Calculated elastic constant C44, elastic constant C12 and Debye temperature of crystals that contain hafnium

For 18 crystals that contain hafnium, the table gives elastic constant C44, elastic constant C12 and Debye temperature as calculated with PBEsol in VASP. The mean atomic mass is not a calculated result but follows from the formula.

```
crystal         structure  C44 (GPa)  C12 (GPa)  elastic Debye temperature (K)  mean atomic mass (u)
HfIr2         cubic Laves        165        209                          355.6                 187.6
Sr2HfSnO6            P4/m         93         98                          514.8                  56.8
HfAl2              P6/mmm         87         85                          379.8                  77.5
BaCaHf2O6          P4/mmm         67         86                          489.6                  63.0
Hf4Zn3SnO12          Im-3         68        123                          463.5                  61.0
HfTaSi2            P4/mmm         27        176                          315.9                 103.9
Zr3HfN4             Pm-3m        122        105                          622.8                  63.5
SrHfCu10           P6/mmm         45         92                          317.0                  75.1
HfTiCO             P4/mmm        113        235                          600.5                  63.6
HfGe2SnO8           I-4m2         83         73                          514.8                  47.5
HfCdO3                R3c         82        162                          420.1                  67.8
HfIrAs       half-Heusler         73        143                          276.1                 148.5
Hf3TiB8            P6/mmm        273         65                          790.2                  55.8
HfCo2Si2           I4/mmm        121        142                          502.0                  70.5
Sc3HfB8            P6/mmm        216         53                          951.3                  33.3
Hf2SeN2             P-3m1        101        149                          392.1                  92.8
HfRhAs       half-Heusler         74        139                          301.9                 118.8
Hf2Al3Pd             R-3m         80         72                          398.1                  90.7
```

Of all entries, Sc3HfB8 has the highest Debye temperature (951.3 K) and HfIrAs the lowest (276.1 K). A higher mean atomic mass tends to go with a lower Debye temperature.

Compare HfTiCO with Hf4Zn3SnO12: mean atomic mass 63.6 u against 61.0 u, Debye temperature 600.5 K against 463.5 K. The mean atomic mass of HfTiCO is higher, and still its Debye temperature is higher. The mean atomic mass hardly differs between Sr2HfSnO6 (56.8 u) and Hf3TiB8 (55.8 u), while the Debye temperature does (514.8 K against 790.2 K).

Whether each of these crystals can actually be made is not shown by such calculations, and some are known only on paper.